Listed here are 9 calcium-doped crystals that contain oxygen together with their change in volume per atom, maximum gap near the Fermi level and distance to the site's neighbours. The calculations used HSE06 as implemented in the unnamed code.

```
crystal,crystal structure,defect,change in volume (%),max. gap near the Fermi level (eV),mean distance to neighbours (Å)
SrLu2O4,Cmcm,"Ca-doped, cell of 28 atoms",-1.232,4.7,2.5084
BaY2O4,spinel,"Ca-doped, cell of 56 atoms",-1.272,4.9,2.3202
SrSiO3,cubic perovskite,"Ca-doped, cell of 40 atoms",-0.811,5.0,2.5473
LiO,P6_3/mmc,"Ca-doped, cell of 72 atoms",3.587,3.9,2.2599
BaO,NiAs type,"Ca-doped, cell of 36 atoms",-1.716,3.8,2.5476
ScNbO4,P2/c,"Ca-doped, cell of 24 atoms",3.590,3.4,2.3291
LiNbO3,R3c,"Ca-doped, cell of 40 atoms",3.169,4.3,2.3766
ZrO2,Pca2_1,"Ca-doped, cell of 24 atoms",3.411,3.2,2.3742
BaTiO3,R3m,"Ca-doped, cell of 45 atoms",-1.356,4.1,2.7949
```

Of all entries, Ca-doped BaTiO3 has the largest distance to the site's neighbours (2.7949 Å) and Ca-doped LiO the smallest (2.2599 Å). On the whole, distance to the site's neighbours runs against change in volume per atom: where the change in volume per atom is larger, the distance to the site's neighbours tends to be smaller. Compare Ca-doped LiNbO3 with Ca-doped BaY2O4. Ca-doped LiNbO3 has the larger change in volume per atom, 3.169 % against -1.272 %, and still its distance to the site's neighbours of 2.3766 Å is larger than the 2.3202 Å of Ca-doped BaY2O4. A mean distance to the site's neighbours of 2.5542 Å holds for the 3 crystals that contain barium, against 2.3992 Å for the rest.